For 9 crystals that contain sulfur, the elastic constant C13, volume per atom, elastic constant C12 and elastic constant C11 were calculated with PBE using the unnamed plane-wave code, and the results are collected in the table.

```
crystal	structure	C13 (GPa)	volume per atom (Å³)	C12 (GPa)	C11 (GPa)
AlGaAg2S4	I-4	53	21.89	53.15	82.9
Al4As2S3	P-6m2	43	20.13	55.74	128.2
GaInS3	P6_3/mmc	41	21.83	71.50	101.7
SnPb2S3	P-3m1	39	26.42	27.68	91.3
Hf4SeS7	R3m	19	23.80	22.41	82.6
Li3SI	R3	16	21.25	13.17	46.8
LiAgS	I4/mmm	16	23.09	42.13	44.2
Li6WSiS8	P-42m	2	27.34	2.96	28.2
Li6WGeS8	P-42m	2	27.54	2.85	27.0
```

The volume per atom ranged from 20.13 Å³ for Al4As2S3 to 27.54 Å³ for Li6WGeS8, so these two crystals had the smallest and the largest volume per atom in the set. Across the table, the volume per atom was generally smaller for crystals whose elastic constant C12 was higher. Against this tendency, LiAgS had a higher elastic constant C12 than Li3SI (42.13 GPa against 13.17 GPa) but a volume per atom that was larger (23.09 Å³ against 21.25 Å³).